Mean nearest-neighbour distance, density and formation energy for a set of crystals that contain tungsten

This table gives calculated mean nearest-neighbour distance, density and formation energy for 7 crystals that contain tungsten. The method is r2SCAN, and the calculations were done in VASP.

```
crystal    structure  mean nearest-neighbour distance (Å)  density (g/cm³)  formation energy (eV/atom)
CrW2MoO12     I4/mmm                                 1.84              5.5                      -1.896
CrWO6           P4cc                                 1.73              5.5                      -1.822
TiTaWC3         I4mm                                 2.14             11.7                      -0.588
HfWSi4          Amm2                                 2.58              8.8                      -0.158
PtRu2W          Amm2                                 2.63             16.5                      -0.075
TaW5            Cmmm                                 2.74             18.7                      -0.039
Cu3W4         P6/mmm                                 2.49             15.8                       0.334
```

Where the density is higher, the formation energy is mostly higher too. Not every crystal fits. TiTaWC3 has the higher density (11.7 g/cm³, against 8.8 g/cm³ for HfWSi4) but the lower formation energy (-0.588 eV/atom, against -0.158 eV/atom). The formation energy is highest for Cu3W4, at 0.334 eV/atom, and lowest for CrW2MoO12, at -1.896 eV/atom.